For 20 crystals that contain lead, the mean nearest-neighbour distance and formation energy were calculated with revPBE in SIESTA. The results are listed in the table below. The mean atomic mass follows from the formula of each crystal and therefore does not depend on the calculations. Calculations of this kind do not show whether all of these crystals can be made. Some of them exist only on paper.

\begin{tabular}{lrrrr}
\hline
crystal & structure & mean atomic mass (u) & mean nearest-neighbour distance (Å) & formation energy (eV/atom) \\
\hline
Ti2SnPb3O9 & Cmmm & 65.3 & 2.13 & -1.8720 \\
CaTi2PbO6 & Cmcm & 43.9 & 2.11 & -2.7269 \\
BaTi3Pb2O9 & P3m1 & 56.0 & 2.03 & -2.5009 \\
Cu2PbO2 & C2/c & 73.3 & 1.98 & -0.6024 \\
Zn2CdPb & F-43m & 112.6 & 3.10 & 0.2577 \\
GeSnPb2 & P3m1 & 151.4 & 2.88 & 0.2022 \\
ZrTiPb2O6 & P4/mmm & 64.9 & 2.17 & -2.3648 \\
Zr2SnPbO6 & P4/mmm & 60.4 & 2.27 & -2.3879 \\
HfTaPb2O6 & P4/mmm & 87.0 & 2.22 & -2.2081 \\
CuPbOF & P4/nmm & 76.4 & 2.37 & -1.0749 \\
PbS & P6\_3mc & 119.6 & 2.92 & -0.5351 \\
Ba2TiPbO6 & Fm-3m & 62.6 & 2.22 & -2.3230 \\
HfSnPb2O6 & Fm-3m & 80.8 & 2.26 & -1.8232 \\
BaTi2PbO6 & Imm2 & 53.6 & 2.03 & -2.6769 \\
TiSnPb2O6 & Fm-3m & 67.7 & 2.17 & -1.7717 \\
Ba3Sr3Pb2S2 & P-4m2 & 115.3 & 3.17 & -1.1141 \\
ZrHfPb2O6 & P4/mmm & 78.0 & 2.27 & -2.4211 \\
LaInPb & I4\_1md & 153.6 & 3.13 & -0.3171 \\
SrTi2PbO6 & Amm2 & 48.7 & 2.01 & -2.7023 \\
La5Pb3 & P6\_3/mcm & 164.5 & 3.37 & -0.5454 \\
\hline
\end{tabular}

No crystal in the table exceeds the mean nearest-neighbour distance of La5Pb3, which is 3.37 Å, and none falls below that of Cu2PbO2, which is 1.98 Å. There is a general tendency for the mean nearest-neighbour distance to be larger where the mean atomic mass is higher. Cu2PbO2 and Zr2SnPbO6 run against this tendency. Although the mean atomic mass of Cu2PbO2 is higher, 73.3 u as against 60.4 u, its mean nearest-neighbour distance (1.98 Å) is smaller than that of Zr2SnPbO6 (2.27 Å).